## Calculated surface energy, density of states near the Fermi level and work function for films with (110) faces

The following table covers 15 films with (110) faces and gives their surface energy, density of states near the Fermi level and work function as calculated with PBEsol in VASP.

```
crystal         crystal structure    film  surface energy (J/m²)  DOS within 0.2 eV of the Fermi level (states/eV per atom)  work function (eV)
AlCoAg(110)                  I4mm  12.2 Å                   1.74                                                      0.669               4.688
FeCo(110)               CsCl type  15.8 Å                   2.62                                                      0.696               4.978
Ta3Co2Mo(110)                Fmm2   6.4 Å                   3.14                                                      1.163               4.485
MgZrInRu(110)                P4mm   6.9 Å                   1.50                                                      0.788               4.244
Ta2Nb3CN4(110)             I4/mmm   8.8 Å                   1.43                                                      0.475               3.381
LuAuSn(110)          half-Heusler   9.3 Å                   1.40                                                      0.450               4.039
MoAs(110)                  I4_1md   8.2 Å                   1.78                                                      0.991               4.461
WP2(110)                     C2/m   5.8 Å                   1.59                                                      0.530               4.934
BeNi(110)               CsCl type   5.5 Å                   2.60                                                      0.425               5.148
LiGaAu(110)          half-Heusler  10.6 Å                   0.71                                                      0.442               3.504
LaSb(110)               rock salt  11.4 Å                   1.06                                                      0.397               3.592
LuSe(110)               rock salt   3.9 Å                   0.99                                                      0.982               3.201
Li3Cd(110)                  Fm-3m  11.6 Å                   0.65                                                      0.493               3.439
LaNi2SiGe(110)               I4mm   6.2 Å                   1.56                                                      0.655               3.799
YCu(110)                CsCl type  14.5 Å                   1.20                                                      0.750               3.282
```

BeNi(110) has the largest work function in the table, at 5.148 eV, and LuSe(110) the smallest, at 3.201 eV. A larger work function usually goes with a higher surface energy in this set. The trend fails for LiGaAu(110) against YCu(110): LiGaAu(110) leads in work function (3.504 eV against 3.282 eV), but its surface energy is lower (0.71 J/m² against 1.20 J/m²). FeCo(110) and WP2(110) have nearly the same work function, 4.978 eV and 4.934 eV, but clearly different surface energies, 2.62 J/m² and 1.59 J/m².